I run PBEsol calculations in VASP 6.6.1 for 10 crystals that contain oxygen, and the table shows the resulting maximum zone-centre phonon frequency without LO shift, bulk modulus, formation energy and shear modulus.

```
crystal    structure  max. phonon at Γ, no LO shift (cm⁻¹)  bulk modulus (GPa)  formation energy (eV/atom)  shear modulus (GPa)
CsAgO           Cmcm                                520.11               22.29                      -0.789                    4
La2MnCdO6        R-3                                660.83              145.13                      -2.570                   37
SnSiO3           R-3                                775.38               49.21                      -2.266                   40
SrSn2PbO6       Pmm2                                735.13              144.58                      -1.932                   78
Sr2HfPbO6     P4/mmm                                763.58              149.73                      -2.582                   81
CoPdO2          R-3m                                690.67              233.31                      -0.943                   90
KNbO2       P6_3/mmc                                660.51              152.90                      -2.237                   97
TiIrO4          Cmmm                                772.61              261.11                      -1.959                   98
BaSrHf2O6       Cmmm                                800.66              166.26                      -3.481                  103
AlBO3           R-3c                               1246.43              216.80                      -2.825                  143
```

Crystals with a higher formation energy mostly have a lower maximum zone-centre phonon frequency without LO shift, though not without exception. Against this tendency, TiIrO4 has a higher formation energy than La2MnCdO6 (-1.959 eV/atom against -2.570 eV/atom) and yet a higher maximum zone-centre phonon frequency without LO shift (772.61 cm⁻¹ against 660.83 cm⁻¹). Of the crystals in the table, 3 contain strontium. Their mean formation energy is -2.665 eV/atom, against -1.941 eV/atom for the others.